Calculated values of defect formation energy, outward shift of the neighbours and maximum shift of a host atom for ruthenium vacancies

This table holds calculated values, not measured ones: the defect formation energy, outward shift of the neighbours and maximum shift of a host atom of 10 ruthenium vacancies, obtained with MACE-MPA-0 in MACE.

| crystal | crystal structure | defect | defect formation energy (eV) | mean outward shift of neighbours (Å) | max. shift of a host atom (Å) |
|---|---|---|---|---|---|
| Ir5Ru3 | Amm2 | Ru vacancy (site 1 of 3), cell of 31 atoms | 1.820 | 0.0 | 0.027 |
| Ru | fcc | Ru vacancy, cell of 26 atoms | 2.688 | 0.0 | 0.033 |
| ZrRu | CsCl type | Ru vacancy, cell of 31 atoms | 0.777 | 0.0 | 0.043 |
| RuB2 | Pmmn | Ru vacancy, cell of 23 atoms | 2.943 | 0.0 | 0.054 |
| PtRu3 | Imm2 | Ru vacancy (next to 3 Pt and 9 Ru), cell of 35 atoms | 1.891 | 0.0 | 0.070 |
| ScRuP | P-62m | Ru vacancy, cell of 26 atoms | 1.396 | 0.0 | 0.120 |
| FeRu2Sn | Heusler | Ru vacancy, cell of 31 atoms | 0.578 | -0.1 | 0.140 |
| Ru3Sb | Cu3Au type | Ru vacancy, cell of 31 atoms | 0.743 | 0.0 | 0.166 |
| RuAs2 | Pnnm | Ru vacancy, cell of 23 atoms | 2.600 | -0.1 | 0.183 |
| RuP2 | Pnnm | Ru vacancy, cell of 23 atoms | 3.810 | -0.1 | 0.234 |

A larger outward shift of the neighbours usually goes with a smaller maximum shift of a host atom here. The Ru vacancy in Ru3Sb and the Ru vacancy in FeRu2Sn go against this: with 0.0 Å against -0.1 Å, the Ru vacancy in Ru3Sb has the larger outward shift of the neighbours, while its maximum shift of a host atom (0.166 Å) is larger than that of the Ru vacancy in FeRu2Sn (0.140 Å). I find the largest maximum shift of a host atom for the Ru vacancy in RuP2, 0.234 Å, and the smallest for the Ru vacancy in Ir5Ru3, 0.027 Å. For these neutral defects, the energies refer to atoms exchanged with the pure elements.